# Point defects in crystals that contain sulfur compared by distance to the site's neighbours and maximum gap near the Fermi level

Each row of the table is one of 8 point defects in crystals that contain sulfur, and the columns give the distance to the site's neighbours and maximum gap near the Fermi level. These values were obtained by calculation with r2SCAN in the unnamed plane-wave code.

```
crystal,crystal structure,defect,mean distance to neighbours (Å),max. gap near the Fermi level (eV)
ZnS,R3m,5% C,2.0285,2.47
AgGaS2,I-42d,"Se-doped, cell of 32 atoms",2.5276,1.52
MgZnCd2S4,Pm,12.5% Cl,2.6419,1.89
CuSbS2,Pnma,"C-doped, cell of 32 atoms",2.0257,0.73
GeS,–,"25% Sb, sheet",2.8544,0.44
BaAl2Se2S2,Cccm,25% As,2.4560,2.35
Cu2ZnSnS4,I-42m,"W-doped, cell of 40 atoms",2.3140,0.21
Zn2SeS,R3m,"Al-doped, cell of 28 atoms",2.3463,1.96
```

The maximum gap near the Fermi level and the distance to the site's neighbours do not follow each other in any clear way across these crystals. For distance to the site's neighbours, the table runs from 2.0257 Å for C-doped CuSbS2 up to 2.8544 Å for GeS with 25% Sb.